# Table of maximum zone-centre phonon frequency without LO shift, formation energy and volume per atom for crystals that contain titanium

The table below gives the maximum zone-centre phonon frequency without LO shift, formation energy and volume per atom of 18 crystals that contain titanium, calculated with MACE-MPA-0 in MACE.

```json
[
  {"crystal": "TiVC2 (R-3m)", "max. phonon at Γ, no LO shift (cm⁻¹)": 707.2, "formation energy (eV/atom)": -0.71, "volume per atom (Å³)": 9.483},
  {"crystal": "TiO2 (P2_1/c)", "max. phonon at Γ, no LO shift (cm⁻¹)": 727.0, "formation energy (eV/atom)": -3.13, "volume per atom (Å³)": 9.970},
  {"crystal": "NaLiTi2O4 (C2/m)", "max. phonon at Γ, no LO shift (cm⁻¹)": 558.3, "formation energy (eV/atom)": -2.65, "volume per atom (Å³)": 10.288},
  {"crystal": "Hf3Ti2O10 (I4/mmm)", "max. phonon at Γ, no LO shift (cm⁻¹)": 679.9, "formation energy (eV/atom)": -3.35, "volume per atom (Å³)": 10.317},
  {"crystal": "TiIn3O6 (R3)", "max. phonon at Γ, no LO shift (cm⁻¹)": 486.8, "formation energy (eV/atom)": -2.01, "volume per atom (Å³)": 12.636},
  {"crystal": "Ti2MnCo (P4/mmm)", "max. phonon at Γ, no LO shift (cm⁻¹)": 317.9, "formation energy (eV/atom)": -0.41, "volume per atom (Å³)": 12.999},
  {"crystal": "Ti2SnPbO6 (Amm2)", "max. phonon at Γ, no LO shift (cm⁻¹)": 620.4, "formation energy (eV/atom)": -2.44, "volume per atom (Å³)": 13.294},
  {"crystal": "Ca3Ti2SnO9 (Cm)", "max. phonon at Γ, no LO shift (cm⁻¹)": 789.0, "formation energy (eV/atom)": -2.93, "volume per atom (Å³)": 13.488},
  {"crystal": "TiAlCoIr (Pmmm)", "max. phonon at Γ, no LO shift (cm⁻¹)": 344.8, "formation energy (eV/atom)": -0.72, "volume per atom (Å³)": 13.544},
  {"crystal": "Na2TiPbO4 (I-4m2)", "max. phonon at Γ, no LO shift (cm⁻¹)": 554.6, "formation energy (eV/atom)": -1.97, "volume per atom (Å³)": 13.828},
  {"crystal": "TiCdAg2O4 (P-3m1)", "max. phonon at Γ, no LO shift (cm⁻¹)": 549.5, "formation energy (eV/atom)": -1.30, "volume per atom (Å³)": 13.988},
  {"crystal": "TiAlCuRh (P4mm)", "max. phonon at Γ, no LO shift (cm⁻¹)": 282.4, "formation energy (eV/atom)": -0.56, "volume per atom (Å³)": 14.038},
  {"crystal": "TiSnO3 (I4/m)", "max. phonon at Γ, no LO shift (cm⁻¹)": 762.4, "formation energy (eV/atom)": -2.47, "volume per atom (Å³)": 14.999},
  {"crystal": "Zr2TiTaSi8 (P2)", "max. phonon at Γ, no LO shift (cm⁻¹)": 343.6, "formation energy (eV/atom)": -0.50, "volume per atom (Å³)": 15.273},
  {"crystal": "Ti2Al3Rh (Pmm2)", "max. phonon at Γ, no LO shift (cm⁻¹)": 338.4, "formation energy (eV/atom)": -0.56, "volume per atom (Å³)": 15.389},
  {"crystal": "ZrTi3Si4 (Pmm2)", "max. phonon at Γ, no LO shift (cm⁻¹)": 368.2, "formation energy (eV/atom)": -0.54, "volume per atom (Å³)": 15.624},
  {"crystal": "TiAlAg (I4mm)", "max. phonon at Γ, no LO shift (cm⁻¹)": 297.3, "formation energy (eV/atom)": -0.20, "volume per atom (Å³)": 16.435},
  {"crystal": "TiSiO4 (C2)", "max. phonon at Γ, no LO shift (cm⁻¹)": 1098.7, "formation energy (eV/atom)": -3.05, "volume per atom (Å³)": 18.422}
]
```

- The highest formation energy in the table belongs to TiAlAg, at −0.20 eV/atom, and the lowest to Hf3Ti2O10, at −3.35 eV/atom.
- Crystals with a higher maximum zone-centre phonon frequency without LO shift tend to have a lower formation energy.
- One departure from the tendency involves TiVC2 and TiIn3O6. Although TiVC2 has the higher maximum zone-centre phonon frequency without LO shift of the two, at 707.2 cm⁻¹ against 486.8 cm⁻¹, its formation energy of −0.71 eV/atom is higher than the −2.01 eV/atom of TiIn3O6.
- Averaged over the 10 crystals that contain oxygen, the formation energy is −2.53 eV/atom. For the others the mean is −0.53 eV/atom.